This table contains the maximum atomic spin moment, degree of spin polarisation near the Fermi level and density of states near the Fermi level of 15 crystals of three elements. All values were obtained from calculations with revPBE in VASP 6.6.1. The calculations were performed on crystal structures that had first been relaxed with PBEsol.

\begin{tabular}{lrrr}
\hline
crystal & max. spin moment of an atom (μB) & degree of spin polarisation (\%) & DOS within 0.2 eV of the Fermi level (states/eV per atom) \\
\hline
LaMnAu2 (P4/mmm) & 3.9 & 21.5 & 0.64 \\
FeCo2Pt (P2/m) & 2.7 & 62.4 & 0.89 \\
CoCuPt2 (Pmmm) & 2.0 & 56.3 & 0.87 \\
LaMn2Si2 (I4/mmm) & 1.9 & 6.9 & 0.59 \\
K2MoCl6 (Fm-3m) & 1.7 & 100.0 & 0.56 \\
Mn6GaSn (P-6m2) & 1.6 & 33.3 & 1.24 \\
AlCoRh (P3m1) & 1.0 & 37.4 & 0.88 \\
RuPbO3 (I4/mcm) & 1.0 & 40.4 & 0.57 \\
KFe2As2 (I4/mmm) & 1.0 & 63.9 & 0.79 \\
HfVN2 (Imm2) & 0.6 & 33.7 & 0.39 \\
ZrVN2 (Imm2) & 0.6 & 31.0 & 0.45 \\
TiNbO4 (P-4m2) & 0.5 & 91.7 & 0.68 \\
NbRu2N3 (I4/mmm) & 0.4 & 25.2 & 0.56 \\
GaRu6Sn (P-6m2) & 0.3 & 2.9 & 1.33 \\
CaRuO3 (I4/mcm) & 0.3 & 32.7 & 0.71 \\
\hline
\end{tabular}

The maximum atomic spin moment does not appear to follow the density of states near the Fermi level in any consistent way across this set of crystals. The highest density of states near the Fermi level in the table belongs to GaRu6Sn, at 1.33 states/eV per atom, while the lowest is that of HfVN2, at 0.39 states/eV per atom.